# Computed formation energy and minimum direct gap for crystals of space group C2

The formation energy and minimum direct gap shown here for 11 crystals of space group C2 come from PBEsol calculations run in SIESTA 5.4.2.

```
crystal	formation energy (eV/atom)	minimum direct gap (eV)
TeSe5	0.008	0.3
Si2Ge3PbN8	-0.293	1.5
Zn4Hg2Te4SeS	-0.302	0.3
Cd4Hg2Te4SeS	-0.312	0.2
ZnGa4CdSe8	-0.606	1.4
Si3Ge3N8	-0.731	3.1
HfSi2Ge3N8	-0.785	1.8
ZnAl4CdSe8	-0.791	2.2
SnC2O6	-1.105	3.2
Si2SnO6	-2.257	3.5
MgV2CdO7	-2.377	2.8
```

At 3.5 eV, the minimum direct gap of Si2SnO6 is the largest minimum direct gap here. The smallest minimum direct gap is that of Cd4Hg2Te4SeS, at 0.2 eV. In most cases, the crystals with a higher formation energy show a smaller minimum direct gap.

Si2Ge3PbN8 doesn't follow this tendency: its formation energy is higher than that of Cd4Hg2Te4SeS (-0.293 eV/atom against -0.312 eV/atom), yet its minimum direct gap is larger (1.5 eV against 0.2 eV). For the 3 crystals that contain tellurium, the mean minimum direct gap comes to 0.3 eV. The remaining crystals average 2.4 eV.